**Volume per atom and maximum atomic spin moment for a set of crystals that contain titanium**

This table holds calculated volume per atom and maximum atomic spin moment for 15 crystals that contain titanium. The method is rVV10, the program VASP 6.6.1.

<table>
<tr><th>crystal</th><th>volume per atom (Å³)</th><th>max. spin moment of an atom (μB)</th></tr>
<tr><td>TiAlI6 (R3)</td><td>36.0</td><td>0.79</td></tr>
<tr><td>TiGaS2Br2 (Pmm2)</td><td>23.9</td><td>0.69</td></tr>
<tr><td>TiCdSnTe4 (R3m)</td><td>31.1</td><td>0.41</td></tr>
<tr><td>TiCrI6 (R3)</td><td>35.1</td><td>3.11</td></tr>
<tr><td>TiVS4 (P-3m1)</td><td>18.7</td><td>1.00</td></tr>
<tr><td>TiFeTe4 (P2/m)</td><td>26.5</td><td>1.62</td></tr>
<tr><td>Ti2MnSe2S4 (P3m1)</td><td>20.1</td><td>2.93</td></tr>
<tr><td>Ti2CrSe2S4 (P3m1)</td><td>19.9</td><td>2.48</td></tr>
<tr><td>Ti3VSe2S6 (P3m1)</td><td>20.0</td><td>0.89</td></tr>
<tr><td>Ti2VSe2S4 (P3m1)</td><td>20.0</td><td>1.11</td></tr>
<tr><td>TiHgSnTe4 (R3m)</td><td>31.3</td><td>0.42</td></tr>
<tr><td>TiCoCl6 (R3)</td><td>22.5</td><td>2.45</td></tr>
<tr><td>TiFeI6 (R3)</td><td>34.9</td><td>3.38</td></tr>
<tr><td>TiSi3SnC3 (P3m1)</td><td>13.7</td><td>0.21</td></tr>
<tr><td>TiGaCl6 (R3)</td><td>23.7</td><td>0.69</td></tr>
</table>

The maximum atomic spin moment does not follow the volume per atom in any clear way here. Averaged over the 3 crystals that contain iodine, the volume per atom is 35.3 Å³, against 22.6 Å³ for the others. Similar volume per atom does not mean similar maximum atomic spin moment: Ti2MnSe2S4 and Ti2VSe2S4 have 20.1 Å³ and 20.0 Å³, but 2.93 μB and 1.11 μB. Such calculations leave open whether all of these crystals can be made. Several exist only on paper.